## A table of Fermi velocity and density of states near the Fermi level for crystals that contain gold

For 10 crystals that contain gold, Fermi velocity and density of states near the Fermi level were computed with VASP at the r2SCAN level and are collected below. Geometry relaxation had been carried out with PBEsol before these calculations. Mean atomic mass is derived from composition, not from the calculations.

| crystal | structure | mean Fermi velocity (×10⁵ m/s) | mean atomic mass (u) | DOS within 0.2 eV of the Fermi level (states/eV per atom) |
|---|---|---|---|---|
| GaAuTeSe | P3m1 | 3.0 | 118 | 0.2 |
| Ag3Au | Pmm2 | 12.1 | 130 | 0.2 |
| InAuS2 | P3m1 | 3.9 | 94 | 0.2 |
| MnAu2 | I4/mmm | 9.1 | 150 | 0.3 |
| Ni3Au | R-3m | 3.5 | 93 | 0.9 |
| Ag3Au | R-3m | 14.0 | 130 | 0.2 |
| LuAu2 | I4/mmm | 7.4 | 190 | 0.3 |
| AgAu2Ge | P-6m2 | 8.7 | 144 | 0.4 |
| Ni2AuSn | P-6m2 | 5.0 | 108 | 0.5 |
| AuSbS2 | R3m | 4.4 | 96 | 0.2 |

Crystals with a higher Fermi velocity tend to have a higher mean atomic mass as well. This does not hold for Ag3Au (R-3m) and LuAu2: Ag3Au (R-3m) has the higher Fermi velocity (14.0 ×10⁵ m/s against 7.4 ×10⁵ m/s), but its mean atomic mass is lower (130 u against 190 u). A mean Fermi velocity of 11.6 ×10⁵ m/s is found for the 3 crystals that contain silver. The remaining crystals average 5.2 ×10⁵ m/s.